Transverse speed of sound, mean nearest-neighbour distance, net spin moment per atom and longitudinal speed of sound of crystals of three elements

The table lists transverse speed of sound, mean nearest-neighbour distance, net spin moment per atom and longitudinal speed of sound for 9 crystals of three elements. All values were calculated with HSE06 in the unnamed plane-wave code.

| crystal | structure | transverse speed of sound (km/s) | mean nearest-neighbour distance (Å) | net moment per atom (μB) | longitudinal speed of sound (km/s) |
|---|---|---|---|---|---|
| GdGaO3 | R3c | 3.132 | 2.01 | 1.40 | 5.6 |
| MgMnF6 | Fm-3m | 3.797 | 1.82 | 0.38 | 6.9 |
| CoPtCl6 | R-3 | 2.207 | 2.35 | 0.38 | 3.8 |
| CoPtBr6 | R-3 | 1.746 | 2.50 | 0.38 | 3.1 |
| FeCo2Ge | Heusler | 3.473 | 2.48 | 1.50 | 6.2 |
| Gd3GaO6 | R3 | 2.738 | 2.10 | 2.10 | 5.4 |
| GdGa3O6 | R3 | 3.207 | 1.97 | 0.70 | 6.3 |
| MnZnF6 | Fm-3m | 3.198 | 1.83 | 0.38 | 6.3 |
| TiAlAg2 | P4/mmm | 2.427 | 2.80 | 0.33 | 4.7 |

Crystals with a higher longitudinal speed of sound mostly have a higher transverse speed of sound as well. MnZnF6 and FeCo2Ge go against this: MnZnF6 has the higher longitudinal speed of sound of the two (6.3 km/s against 6.2 km/s), yet its transverse speed of sound is lower, 3.198 km/s against 3.473 km/s. The highest transverse speed of sound in the table belongs to MgMnF6, at 3.797 km/s, and the lowest to CoPtBr6, at 1.746 km/s. A mean transverse speed of sound of 2.475 km/s holds for the 3 crystals that contain cobalt, against 3.083 km/s for the rest.